For 16 crystals of four elements, the bulk modulus and longitudinal speed of sound given below were calculated with SevenNet-0, using SevenNet.

| crystal | structure | bulk modulus (GPa) | longitudinal speed of sound (km/s) |
|---|---|---|---|
| Hf2Sn2SeS7 | Cm | 34.53 | 3.3 |
| MgZnCu2O4 | P3m1 | 118.92 | 5.6 |
| LiCoIrSi | F-43m | 185.46 | 5.0 |
| Hf2Ti3TaN6 | Cm | 290.12 | 6.5 |
| ZrHfGe2O8 | P2 | 167.29 | 6.0 |
| TiAl8CoCu2 | P422 | 98.73 | 5.3 |
| Hf2Nb2SiN5 | Immm | 180.01 | 5.5 |
| CaNi4Si2Pb | P-6m2 | 77.55 | 4.1 |
| YScGaN3 | Imm2 | 187.65 | 7.0 |
| GaIn4Sb4As | Imm2 | 37.74 | 3.2 |
| Fe2Co3Ni6Pt | Pm | 205.94 | 5.3 |
| TiNb2Co8Mo | P3m1 | 210.38 | 5.6 |
| Cd2Fe6CN | P4/mmm | 184.68 | 5.7 |
| HfZn2SiO6 | P2_1/c | 220.08 | 7.0 |
| RbNaBeF4 | P6_3 | 23.29 | 3.7 |
| MnNi5CuPt | Pmmm | 175.00 | 4.8 |

In general, the bulk modulus is higher where the longitudinal speed of sound is higher. ZrHfGe2O8 and Fe2Co3Ni6Pt are one exception. ZrHfGe2O8 has the higher longitudinal speed of sound of the two, 6.0 km/s compared with 5.3 km/s, while its bulk modulus, 167.29 GPa, is lower than that of Fe2Co3Ni6Pt, 205.94 GPa. Another exception concerns MgZnCu2O4 and LiCoIrSi. The longitudinal speed of sound of MgZnCu2O4, 5.6 km/s, is higher than that of LiCoIrSi, 5.0 km/s, yet the bulk modulus of MgZnCu2O4, 118.92 GPa, is lower than that of LiCoIrSi, 185.46 GPa. Averaged over the 4 crystals that contain nitrogen, the bulk modulus is 210.62 GPa. Over the other crystals it is 129.58 GPa.